Computed maximum shift of a host atom, outward shift of the neighbours and defect formation energy of point defects in crystals that contain indium

Using UPET with PET-OMAD-S, we calculated the maximum shift of a host atom, outward shift of the neighbours and defect formation energy of 13 point defects in crystals that contain indium. Here are the numbers.

```
crystal     crystal structure                                                defect  max. shift of a host atom (Å)  mean outward shift of neighbours (Å)  defect formation energy (eV)
Ga3In4AsP6                 Cm            In vacancy (site 2 of 4), cell of 27 atoms                            0.3                                 −0.21                           4.0
YInN2                  P4/mmm                    In-on-Y antisite, cell of 32 atoms                            0.1                                 −0.02                           3.8
In4As3P                  Cmm2            In vacancy (site 4 of 4), cell of 31 atoms                            0.5                                 −0.38                           3.5
AlGa2InSe6                 R3            Ga vacancy (site 2 of 2), cell of 29 atoms                            0.2                                 −0.11                           3.1
GaIn2Sb2As               P3m1  In vacancy (next to 3 As and 1 Sb), cell of 23 atoms                            0.4                                 −0.34                           2.7
GaIn2Sb3                 P3m1  Sb vacancy (next to 3 Ga and 1 In), cell of 23 atoms                            1.1                                 −0.12                           2.4
AgInTe2                   R3m  Te vacancy (next to 1 Ag and 3 In), cell of 27 atoms                            0.6                                 −0.34                           2.1
AlInSbAs                 Pmm2                   In-on-Sb antisite, cell of 32 atoms                            0.5                                 −0.03                           1.5
In3Bi2Sb                 Pmm2            In vacancy (site 3 of 4), cell of 23 atoms                            0.3                                 −0.07                           0.6
In4CuAg                  I422                          Ag vacancy, cell of 23 atoms                            0.1                                 −0.11                           0.4
AlIn2Sb2As               P3m1                   In-on-Al antisite, cell of 24 atoms                            0.1                                  0.12                           0.2
AlGaIn4As6                 Cm     Al-on-In antisite (site 3 of 4), cell of 24 atoms                            0.1                                 −0.12                          −0.4
CaAl2InAs                P3m1            Al vacancy (4-fold site), cell of 29 atoms                            0.6                                 −0.38                          −0.4
```

We see no clear link between the outward shift of the neighbours and the defect formation energy for these crystals. Among the 5 crystals that contain aluminium, the mean defect formation energy comes to 0.8 eV. The other crystals reach a mean of 2.4 eV. The defects are neutral, and their energies are for atoms exchanged with the pure elements.